This table reports calculated lattice parameters a for 17 crystals of the CdI2 type. The calculations were made with PBE in GPAW. The mean atomic mass follows directly from the formula and does not depend on the calculations.

| crystal | a (Å) | mean atomic mass (u) |
|---|---|---|
| Mg2Co | 2.95 | 36 |
| Al2Cu | 2.86 | 39 |
| Al2Ga | 2.88 | 41 |
| MnFe2 | 4.01 | 56 |
| FeCo2 | 2.51 | 58 |
| CaGe2 | 4.06 | 62 |
| CoGe2 | 3.03 | 68 |
| Co2Ru | 2.59 | 73 |
| LiAg2 | 2.92 | 74 |
| CoRu2 | 2.65 | 87 |
| TiTe2 | 3.76 | 101 |
| Fe2Pt | 2.76 | 102 |
| Ta2C | 3.12 | 125 |
| WMo2 | 4.48 | 125 |
| IrRu2 | 2.70 | 131 |
| Ir2Ru | 2.72 | 162 |
| Pt2Ru | 2.77 | 164 |

Across this set, the mean atomic mass gives no reliable indication of the lattice parameter a. The mean lattice parameter a is 2.69 Å for the 5 crystals that contain ruthenium and 3.28 Å for the others.